# Table of mean nearest-neighbour distance and density for crystals that contain zinc

The following table contains the mean nearest-neighbour distance and density of 14 crystals that contain zinc. None of the values are measured. They were obtained from calculations with PET-MAD-S 1.6 in UPET. While the other quantities were calculated, the mean atomic mass is obtained simply from the formula.

```
crystal        structure  mean nearest-neighbour distance (Å)  density (g/cm³)  mean atomic mass (u)
Rb2MgZnH6          Fm-3m                                 2.13              3.4                 26.67
ZnSiN2              R-3m                                 1.98              5.9                 30.37
ZnSiCl6              R-3                                 2.26              3.1                 38.27
MgZn3Se2S2          P3m1                                 2.40              4.2                 55.31
Zn4CdSeS4             Cm                                 2.36              4.5                 58.11
MgZnSe2            P-4m2                                 2.49              4.2                 61.91
ZnCd3SeS3           P3m1                                 2.50              4.9                 72.22
MgZn2CdSe4            Pm                                 2.50              4.8                 72.92
Mg5ZnTe6           P-31m                                 2.95              5.1                 79.38
SrHfZn6Ge3           P-6                                 2.58              7.4                 79.66
Zn3Tl               Immm                                 2.68              8.8                100.13
Zn4Cd2SnPbTe8         Pm                                 2.72              5.8                114.57
Hf2ZnPd          Heusler                                 2.85             12.3                132.19
ZnSn2Pb3Te6         P4mm                                 3.05              7.2                140.83
```

The density ranges from 3.1 g/cm³ for ZnSiCl6 to 12.3 g/cm³ for Hf2ZnPd. As a rule, though not without exceptions, the crystals whose mean atomic mass is higher are also those whose density is higher.

A case that does not fit is that of MgZnSe2 and ZnSiN2. The mean atomic mass is 61.91 u for MgZnSe2 and 30.37 u for ZnSiN2, and the density is 4.2 g/cm³ and 5.9 g/cm³, so the crystal with the higher mean atomic mass here has the lower density. The atoms of MgZnSe2 occupy more room than those of ZnSiN2, at 24.5 Å³ against 8.5 Å³ per atom. This is why MgZnSe2 is less dense even though its atoms are heavier. Zn4Cd2SnPbTe8 and SrHfZn6Ge3 also do not follow the tendency. Of the two, Zn4Cd2SnPbTe8 has the higher mean atomic mass, 114.57 u against 79.66 u. Its density, however, is lower, at 5.8 g/cm³ against 7.4 g/cm³ for SrHfZn6Ge3. Although its atoms are heavier, Zn4Cd2SnPbTe8 is the less dense of the two because they take up more room, with a volume per atom of 32.8 Å³ compared with 17.8 Å³ for SrHfZn6Ge3. Averaged over the 5 crystals that contain magnesium, the density is 4.3 g/cm³. For the remaining crystals the mean is 6.7 g/cm³.